### Crystals of space group I4/mcm: volume per atom and formation energy

The volume per atom and formation energy given here for 8 crystals of space group I4/mcm are computed values. They come from PBEsol calculations carried out with GPAW. The mean atomic mass is derived from the formula of each crystal. It is not an output of the calculations.

| crystal | volume per atom (Å³) | mean atomic mass (u) | formation energy (eV/atom) |
|---|---|---|---|
| Sr5Si3 | 31.1 | 65.3 | −0.42 |
| InTe | 30.3 | 121.2 | −0.25 |
| InSe | 26.2 | 96.9 | −0.41 |
| GaAuTe2 | 25.2 | 130.5 | 0.03 |
| InS | 23.9 | 73.4 | −0.45 |
| Zr2Si | 18.8 | 70.2 | −0.85 |
| Hf2Si | 18.3 | 128.4 | −0.80 |
| Ta5SiB2 | 13.8 | 119.3 | −0.72 |

There is a tendency for volume per atom and formation energy to move in the same direction. Crystals with a larger volume per atom mostly show a higher formation energy. Compare Sr5Si3 with GaAuTe2. The volume per atom is 31.1 Å³ for Sr5Si3 and 25.2 Å³ for GaAuTe2. The formation energy, however, is −0.42 eV/atom for Sr5Si3 and 0.03 eV/atom for GaAuTe2, so that of Sr5Si3 is lower.